# Band gap, elastic constant C13 and Poisson's ratio of crystals of space group P6_3/mmc

Calculated values (optB88-vdW, CP2K) of the band gap, elastic constant C13 and Poisson's ratio are listed for 7 crystals of space group P6_3/mmc. The mean atomic mass is not a calculated result. It follows from the formula.

```
crystal	mean atomic mass (u)	band gap (eV)	C13 (GPa)	Poisson's ratio
Sn	118.7	0.0	14.63	0.2417
Ge	72.6	0.0	21.98	0.2028
ReTe2	147.1	0.0	11.19	0.3558
InSe	96.9	0.2	12.35	0.2848
LiTaTe2	110.8	0.6	32.87	0.2413
LiTaSe2	86.5	0.7	37.58	0.2199
Si	28.1	0.9	31.29	0.1989
```

The highest elastic constant C13 belongs to LiTaSe2, at 37.58 GPa. The lowest belongs to ReTe2, at 11.19 GPa. Crystals with a higher elastic constant C13 mostly have a lower Poisson's ratio. Counterexample: LiTaTe2 and Ge. Elastic constant C13: 32.87 GPa and 21.98 GPa. Poisson's ratio: 0.2413 and 0.2028. So LiTaTe2 has the higher elastic constant C13 and yet the higher Poisson's ratio.